Table of minimum direct gaps for crystals that contain aluminium

With PBEsol in SIESTA 5.4.2, we calculate the minimum direct gaps of 10 crystals that contain aluminium and list them below. The column of mean atomic mass needs no calculation. We read it off the formula.

| crystal | structure | minimum direct gap (eV) | mean atomic mass (u) |
|---|---|---|---|
| Al2Se3 | Immm | 1.040 | 58 |
| AlInCdO4 | R3m | 1.049 | 45 |
| GaAlSb2 | R3m | 0.312 | 85 |
| AlBAs2 | R3m | 0.684 | 47 |
| YAlN2 | P3m1 | 2.350 | 36 |
| AlGa3P4 | P-4m2 | 1.527 | 45 |
| AlInP2 | P-4m2 | 1.704 | 51 |
| Al2BN3 | P-3m1 | 4.007 | 18 |
| AlCuSe2 | P6_3/mmc | 1.376 | 62 |
| ZnAl2S4 | spinel | 2.437 | 35 |

We find the largest minimum direct gap for Al2BN3, at 4.007 eV, and the smallest minimum direct gap for GaAlSb2, at 0.312 eV. Crystals with a larger minimum direct gap mostly have a lower mean atomic mass. The tendency fails for AlCuSe2 against AlBAs2: the minimum direct gap of AlCuSe2 is larger (1.376 eV versus 0.684 eV), and still its mean atomic mass is higher (62 u versus 47 u). We find a further counterexample in AlInP2 and AlInCdO4. The minimum direct gap of AlInP2 is larger (1.704 eV compared with 1.049 eV), but the mean atomic mass of AlInP2 is higher than that of AlInCdO4, at 51 u against 45 u.